**Table of change in volume per atom, substitution energy and distance to the site's neighbours for point defects in crystals that contain niobium**

The following table holds the change in volume per atom, substitution energy and distance to the site's neighbours of 12 point defects in crystals that contain niobium. Each value was obtained from a PBE+D3(BJ) calculation in the unnamed code.

| crystal | crystal structure | defect | change in volume (%) | substitution energy (eV) | mean distance to neighbours (Å) |
|---|---|---|---|---|---|
| NbWMo2S8 | Cm | Bi-doped, cell of 24 atoms | 3.71 | 2.12 | 2.938 |
| Ta3NbSeS7 | P3m1 | I-doped, cell of 48 atoms | 1.69 | −0.05 | 2.821 |
| HfNbSnS6 | P3m1 | Cl-doped, cell of 36 atoms | 1.66 | −0.66 | 2.711 |
| NaLiNb2Br12 | Pc | Te-doped, cell of 32 atoms | 1.29 | 2.23 | 2.668 |
| TaNbW2S8 | Cm | Bi-doped, cell of 24 atoms | 5.48 | 4.51 | 2.666 |
| NbWTeSe3 | P3m1 | Ta-doped, cell of 24 atoms | 0.12 | 0.22 | 2.665 |
| HfNbS4 | P-3m1 | Sb-doped, cell of 24 atoms | 4.41 | 2.45 | 2.609 |
| LuNbSe4 | P-6m2 | Ta-doped, −1% biaxial strain in the (0001) plane, cell of 24 atoms | 0.12 | 0.09 | 2.602 |
| NbSbS4 | P-6m2 | W-doped, cell of 24 atoms | −0.25 | 1.00 | 2.444 |
| Nb2WMoS8 | Pmm2 | P-doped, cell of 24 atoms | −0.67 | 1.93 | 2.439 |
| Nb2W2Se3S5 | P3m1 | P-doped, cell of 36 atoms | −0.07 | 1.95 | 2.437 |
| NbWTe4 | Cm | P-doped, cell of 36 atoms | −0.93 | 0.45 | 2.433 |

On the whole, the crystals with the larger change in volume per atom are also those with the larger distance to the site's neighbours. Bi-doped TaNbW2S8 and I-doped Ta3NbSeS7 form an exception. The change in volume per atom of Bi-doped TaNbW2S8 (5.48 %) is larger than that of I-doped Ta3NbSeS7 (1.69 %). Even so, the distance to the site's neighbours of Bi-doped TaNbW2S8 (2.666 Å) is smaller than that of I-doped Ta3NbSeS7 (2.821 Å). Among these crystals, Bi-doped NbWMo2S8 reaches the largest distance to the site's neighbours. The crystal with the smallest distance to the site's neighbours is P-doped NbWTe4.

The defect energies are for neutral defects. They assume that atoms are exchanged with the pure elements.